Results for crystals that contain sulfur: band gaps

For 8 crystals that contain sulfur, the band gaps were calculated with MN15-L, using VASP, and are collected in the table. All structures had previously been relaxed using r2SCAN. The mean atomic mass is derived from the chemical formula rather than from the calculations.

```
crystal            band gap (eV)  mean atomic mass (u)
MgZnSeS (R3m)               2.77                 50.18
CdSO4 (Cmcm)                4.06                 34.74
PbS (rock salt)             0.71                119.63
ZnPbS2 (P4/mmm)             0.00                 84.17
Ga2InAgS4 (I4/m)            0.67                 61.30
BaPdS3 (P6_3/mmc)           0.57                 67.99
Mg2PbS3 (P-3m1)             1.59                 58.66
Hg2PbS3 (P-3m1)             0.00                117.43
```

Averaged over the 4 crystals that contain lead, the band gap is 0.57 eV. The remaining crystals average 2.02 eV. Where the mean atomic mass is higher, the band gap is usually smaller. Not all crystals follow this pattern. For PbS, the mean atomic mass is 119.63 u and thus higher than the 84.17 u of ZnPbS2, while the band gap of PbS (0.71 eV) is larger than that of ZnPbS2 (0.00 eV).